### Calculated band gap, maximum atomic spin moment and density of crystals that contain oxygen

The following table holds the band gap, maximum atomic spin moment and density of 11 crystals that contain oxygen. All values come from calculations with rVV10 in the unnamed plane-wave code.

```
crystal              band gap (eV)  max. spin moment of an atom (μB)  density (g/cm³)
NiH2O2 (P-3m1)                1.18                               1.6             3.90
La2MgMnO6 (R-3)               1.81                               2.5             6.27
In2CuO4 (spinel)              0.00                               0.6             6.37
Cu3GeO4 (Cm)                  0.00                               0.4             5.84
ZnFeO2 (P4mm)                 0.00                               2.6             5.77
In2NiO4 (spinel)              0.00                               1.5             6.33
FeH2O2 (P-3m1)                0.29                               3.4             3.55
CoMoTeO6 (P2_12_12)           0.69                               2.6             5.25
FeClO (Pmmn)                  0.00                               3.1             3.70
ZnCuSn2O4 (P4/nmm)            0.00                               0.1             5.78
Ga2Fe2O5 (P-3m1)              0.00                               3.6             5.35
```

Crystals with a higher density mostly have a smaller maximum atomic spin moment. A comparison of In2NiO4 and ZnCuSn2O4 runs against this tendency. In2NiO4 has the higher density of the two (6.33 g/cm³ against 5.78 g/cm³), while its maximum atomic spin moment (1.5 μB) is larger than that of ZnCuSn2O4 (0.1 μB). Another exception concerns ZnFeO2 and NiH2O2. The density of ZnFeO2 reaches 5.77 g/cm³, while that of NiH2O2 is 3.90 g/cm³, but the maximum atomic spin moment of ZnFeO2 is larger at 2.6 μB compared with 1.6 μB for NiH2O2. The density barely separates La2MgMnO6 (6.27 g/cm³) from In2CuO4 (6.37 g/cm³), while the maximum atomic spin moment does: 2.5 μB against 0.6 μB.